# Calculated density, effective electron mass and mean nearest-neighbour distance of crystals that contain sulfur

The table below lists the density, effective electron mass and mean nearest-neighbour distance of 16 crystals that contain sulfur, which I calculated with r2SCAN in VASP.

| crystal | density (g/cm³) | electron mass (mₑ) | mean nearest-neighbour distance (Å) |
|---|---|---|---|
| Zn2CdSe2S (P1) | 5.10 | 0.14 | 2.4214 |
| GaCd2CuS4 (I-42m) | 4.62 | 0.15 | 2.3647 |
| Zn5Se2S3 (I-4m2) | 4.65 | 0.16 | 2.3724 |
| Zn2SeS (R3m) | 4.76 | 0.16 | 2.3621 |
| Zn3SeS2 (R3) | 4.56 | 0.18 | 2.3514 |
| Mg3ZnSeS3 (Pm) | 2.87 | 0.23 | 2.4080 |
| SrHfS3 (P4mm) | 4.89 | 0.27 | 2.5808 |
| MgS (P3m1) | 2.07 | 0.28 | 2.4470 |
| BaHfS3 (Pnma) | 5.58 | 0.31 | 2.6495 |
| Zn3Be2HgS6 (P3m1) | 4.47 | 0.31 | 2.2434 |
| Au3PS3 (R3c) | 7.86 | 0.44 | 2.2300 |
| Pb2SO5 (C2/m) | 6.97 | 0.59 | 1.7894 |
| MnCdS2 (P-3m1) | 5.03 | 0.71 | 2.6471 |
| SrSeS (Cmme) | 3.79 | 0.79 | 2.5383 |
| LuYS3 (R32) | 4.86 | 0.91 | 2.6800 |
| BaMoS4 (I4_1/a) | 3.50 | 1.21 | 2.3644 |

I could not identify a clear trend linking the effective electron masses to the mean nearest-neighbour distances in this set. I obtain the largest effective electron mass for BaMoS4, with 1.21 mₑ, and the smallest for Zn2CdSe2S, with 0.14 mₑ.